### Calculated band gaps for crystals that contain hafnium

For 10 crystals that contain hafnium, the band gaps given here come from PBEsol calculations run in GPAW 26.7.0. Structures used here come from an earlier relaxation with PBE. The mean atomic mass is not a calculated result but follows from the formula.

| crystal | mean atomic mass (u) | band gap (eV) |
|---|---|---|
| HfAg4S4 (I-42m) | 82 | 0.9 |
| SrZrHfSnO6 (R3m) | 57 | 3.2 |
| HfMoN2 (P-6m2) | 76 | 0.0 |
| Hf4PtSi3 (Pm) | 124 | 0.0 |
| Hf3SnO8 (Amm2) | 65 | 2.8 |
| HfTiSe4 (I-4m2) | 90 | 0.0 |
| ZrHfTi2O8 (P2) | 41 | 2.8 |
| Hf3GeSn2N8 (Pm) | 68 | 1.0 |
| ZrHfO4 (P-4m2) | 56 | 4.2 |
| ZrHfMn (Imma) | 108 | 0.0 |

Crystals with a larger band gap mostly have a lower mean atomic mass, though not without exception. Compare SrZrHfSnO6 with ZrHfTi2O8: the band gap is 3.2 eV against 2.8 eV, while the mean atomic mass is 57 u against 41 u, so the mean atomic mass of SrZrHfSnO6 is higher despite its larger band gap. The mean band gap is 3.2 eV for the 4 crystals that contain oxygen and 0.3 eV for all others.